Each of the 10 point defects in crystals that contain oxygen in the table has its maximum atomic spin moment and gap between filled and empty levels listed, as calculated with LDA in CP2K. These calculations start from structures that had already been relaxed with PBEsol.

| crystal | crystal structure | defect | max. spin moment of an atom (μB) | gap between filled and empty levels (eV) |
|---|---|---|---|---|
| Ca4Al6O13 | I-43m | 7.69% N | 0.922 | 0.86 |
| SiGeO4 | C222_1 | Al-doped, cell of 24 atoms | 0.185 | 0.03 |
| ScZnInO4 | R3m | Zn-on-Sc antisite, cell of 28 atoms | 0.240 | 0.00 |
| Sc2GaInO6 | R3 | Zn-doped, cell of 40 atoms | 0.116 | 0.00 |
| Al3GaO6 | Cm | middle pair of N dopants, cell of 30 atoms | 0.899 | 0.78 |
| TiSiO4 | P2 | N-doped, cell of 36 atoms | 0.859 | 0.19 |
| MgZnCdO3 | P3m1 | P-doped, cell of 36 atoms | 0.679 | 0.00 |
| AlGaIn2O6 | R3 | In vacancy (site 2 of 2), cell of 39 atoms | 0.481 | 0.00 |
| KAlGeO4 | P31c | Ga-doped, cell of 42 atoms | 0.195 | 0.00 |
| GeSnO4 | Cmmm | V-doped, cell of 24 atoms | 1.072 | 0.30 |

The maximum atomic spin moment and the gap between filled and empty levels tend to rise together: a larger maximum atomic spin moment usually comes with a larger gap between filled and empty levels. The tendency does not hold for P-doped MgZnCdO3 and Al-doped SiGeO4. The maximum atomic spin moment of P-doped MgZnCdO3 is larger, at 0.679 μB against 0.185 μB, but its gap between filled and empty levels is smaller: 0.00 eV against 0.03 eV. For the maximum atomic spin moment, the two ends of the table are Zn-doped Sc2GaInO6 at 0.116 μB and V-doped GeSnO4 at 1.072 μB.